# Calculated mean nearest-neighbour distance and surface energy for films with (010) faces

Using EAM in LAMMPS 22 Jul 2025, the mean nearest-neighbour distance and surface energy were calculated for 18 films with (010) faces, and the results are tabulated below.

| crystal | crystal structure | film | mean nearest-neighbour distance (Å) | surface energy (J/m²) |
|---|---|---|---|---|
| Fe3Co(010) | Immm | 5.9 Å | 2.45 | 1.61 |
| FeCo2Pt(010) | C2/m | 6.4 Å | 2.49 | 2.58 |
| CoCuAg(010) | P2_1/m | 4.0 Å | 2.51 | 1.51 |
| ZrNi(010) | Cmcm | 15.0 Å | 2.62 | 2.03 |
| Al7Cu(010) | Cmmm | 5.8 Å | 2.63 | 1.08 |
| ReW3(010) | Immm | 6.6 Å | 2.67 | 2.29 |
| TaWMo3(010) | Cm | 4.5 Å | 2.69 | 2.23 |
| TaW2Mo2(010) | Fmm2 | 4.5 Å | 2.71 | 2.28 |
| AgMo4(010) | Fmmm | 6.6 Å | 2.72 | 1.82 |
| AlMo3(010) | Immm | 6.6 Å | 2.72 | 1.69 |
| TiW7(010) | Cmmm | 11.2 Å | 2.73 | 2.39 |
| TaWMo(010) | Amm2 | 6.8 Å | 2.74 | 2.25 |
| Ta2WMo2(010) | Fmmm | 6.8 Å | 2.74 | 2.19 |
| Ta2W3(010) | Fmmm | 9.1 Å | 2.75 | 2.30 |
| TaMo(010) | Cmmm | 11.7 Å | 2.75 | 2.15 |
| TiMo(010) | Cmmm | 7.0 Å | 2.75 | 1.76 |
| ZrTaMo(010) | Cmmm | 13.9 Å | 2.80 | 1.78 |
| TiTa(010) | Cmmm | 13.9 Å | 2.81 | 1.65 |

The mean nearest-neighbour distance does not follow the surface energy in any clear way here. The 7 crystals that contain tungsten have a mean surface energy of 2.28 J/m², against 1.79 J/m² for the others.